**The substitution energy and gap between filled and empty levels of tin-doped crystals that contain silicon, as calculated**

The table lists substitution energy and gap between filled and empty levels for 10 tin-doped crystals that contain silicon. I calculated every value with PBE, running GPAW.

```
crystal   crystal structure                      defect  substitution energy (eV)  gap between filled and empty levels (eV)
CoSi                  P2_13  Sn-doped, cell of 32 atoms                     2.304                                      0.00
VCoSi          half-Heusler  Sn-doped, cell of 24 atoms                     1.621                                      0.57
Co4Si3Ge                 R3  Sn-doped, cell of 32 atoms                     1.278                                      0.00
Si5Ge                  C2/m  Sn-doped, cell of 24 atoms                     0.545                                      0.48
Si2Ge                    Cm  Sn-doped, cell of 24 atoms                     0.502                                      0.30
SiGe                   R-3m  Sn-doped, cell of 32 atoms                     0.469                                      0.26
Si5Ge3C2                 C2  Sn-doped, cell of 30 atoms                     0.463                                      0.61
Si3Ge4                  R3m  Sn-doped, cell of 42 atoms                     0.339                                      0.40
Si                     C2/m  Sn-doped, cell of 32 atoms                     0.332                                      0.38
BaSi2                P4_132  Sn-doped, cell of 24 atoms                     0.029                                      0.02
```

No clear link shows up between the substitution energy and the gap between filled and empty levels in this set. All defects here are neutral. Their energies refer to atoms exchanged with the pure elements.